The table below lists the density and volume per atom of 10 crystals that contain silicon, as calculated with r2SCAN in VASP.

| crystal | structure | density (g/cm³) | volume per atom (Å³) |
|---|---|---|---|
| Zr3Ta3Mo2Si4 | Amm2 | 9.29 | 16.69 |
| HfSi5Ge3C3 | P3m1 | 5.22 | 15.18 |
| RuSi2 | P4/mmm | 6.09 | 14.30 |
| HfNbW2Si4 | Pmm2 | 9.87 | 15.80 |
| Si3C | R-3m | 2.61 | 15.33 |
| Co6Ni2Si3Ge | Pm | 8.10 | 10.73 |
| SiS2 | rutile | 2.88 | 17.75 |
| CoNi4Si10 | Immm | 4.98 | 12.78 |
| W3MoSi7Ge | Cm | 9.31 | 13.62 |
| ScAl2SiNO | R-3m | 3.21 | 13.52 |

With 17.75 Å³, SiS2 shows the largest volume per atom of the set, while Co6Ni2Si3Ge, with 10.73 Å³, shows the smallest. No consistent relation between the volume per atom and the density can be seen in these data. Density is obtained by dividing the mean atomic mass by the volume per atom. For masses in u and volumes in Å³, the quotient times 1.6605 yields g/cm³. The volume per atom hardly distinguishes W3MoSi7Ge (13.62 Å³) from ScAl2SiNO (13.52 Å³), whereas the density does, being 9.31 g/cm³ for the former and 3.21 g/cm³ for the latter. Averaged over the 3 crystals that contain germanium, the volume per atom is 13.18 Å³. For the others it is 15.17 Å³.

Whether each of these crystals can actually be synthesized is not shown by such calculations. Some are known only as hypothetical structures.